## Films that contain phosphorus: ionisation energy, electron affinity and band gap

Listed below are 9 films that contain phosphorus. For each, the ionisation energy, electron affinity and band gap were calculated with r2SCAN, using the unnamed plane-wave code. A prior relaxation with PBEsol provided the structures for these calculations.

| crystal | crystal structure | film | ionisation energy (eV) | electron affinity (eV) | band gap (eV) |
|---|---|---|---|---|---|
| Ga5InP6(010) | Cm | 17.5 Å | 5.54 | 4.284 | 1.260 |
| Al4SbP3(11-20) | R3m | 8.0 Å | 5.40 | 4.297 | 1.101 |
| AlGa4P2N3(11-20) | R3m | 5.1 Å | 5.36 | 4.162 | 1.195 |
| In2TlP3(11-20) | P3m1 | 6.3 Å | 5.30 | 4.430 | 0.869 |
| AlIn4Sb2P3(11-20) | R3m | 6.4 Å | 5.22 | 4.592 | 0.625 |
| ZnBeGeSnP4(100) | I-4 | 13.5 Å | 5.14 | 4.925 | 0.219 |
| AsP(11-20) | – | 9 Å, As at the surface | 5.11 | 4.800 | 0.311 |
| In5Sb2P3(100) | I-4m2 | 4.3 Å | 4.95 | 3.650 | 1.296 |
| AlInSbP(11-20) | R3m | 10.5 Å | 4.89 | 4.345 | 0.542 |

The band gap and the electron affinity tend to move in opposite directions. Where the band gap is larger, the electron affinity is mostly smaller. Against the trend, the electron affinity of Ga5InP6(010) is larger than that of AlGa4P2N3(11-20), at 4.284 eV against 4.162 eV. This holds although the band gap of Ga5InP6(010) is larger, at 1.260 eV against 1.195 eV.